## Computed minimum optical phonon frequency, elastic constant C11 and Debye temperature, crystals of space group R3 that contain oxygen

For 12 crystals of space group R3 that contain oxygen, the table gives the minimum optical phonon frequency, elastic constant C11 and Debye temperature as calculated with MACE-MPA-0 in MACE 0.3.16.

```
crystal      min. optical phonon at Γ (cm⁻¹)  C11 (GPa)  elastic Debye temperature (K)
LuAl3O6                                  160      368.8                          637.7
ScAl2Ga5O12                              127      355.0                          641.5
YAl2Ga5O12                               116      328.9                          587.1
LaAl2Ga5O12                               98      324.1                          540.9
GaFe3O6                                  137      253.3                          523.7
SrHfFe2O6                                103      252.0                          427.7
Cr3FeO6                                  138      238.7                          606.1
ScTi2BiO6                                 80      224.0                          386.5
NaZr2BiO6                                108      206.4                          422.2
Li2TaNbO6                                134      196.9                          510.0
InFeBi2O6                                 81      178.8                          297.4
Na2NbBiO6                                108      153.9                          339.3
```

LuAl3O6 shows the highest minimum optical phonon frequency in the table, at 160 cm⁻¹, while ScTi2BiO6 has the lowest, at 80 cm⁻¹. In most cases, a higher minimum optical phonon frequency goes together with a higher Debye temperature.

The tendency does not hold for NaZr2BiO6 and LaAl2Ga5O12. With 108 cm⁻¹ against 98 cm⁻¹, NaZr2BiO6 has the higher minimum optical phonon frequency, yet its Debye temperature (422.2 K) is lower than that of LaAl2Ga5O12 (540.9 K). The tendency also fails for GaFe3O6 and ScAl2Ga5O12. GaFe3O6 reaches a higher minimum optical phonon frequency than ScAl2Ga5O12, 137 cm⁻¹ against 127 cm⁻¹, and still ends up with a lower Debye temperature: 523.7 K compared with 641.5 K. On average, the minimum optical phonon frequency comes to 94 cm⁻¹ for the 4 crystals that contain bismuth and to 127 cm⁻¹ for the rest. Along ScAl2Ga5O12 127 cm⁻¹, YAl2Ga5O12 116 cm⁻¹, LaAl2Ga5O12 98 cm⁻¹, where one element moves down its group, the minimum optical phonon frequency falls step by step.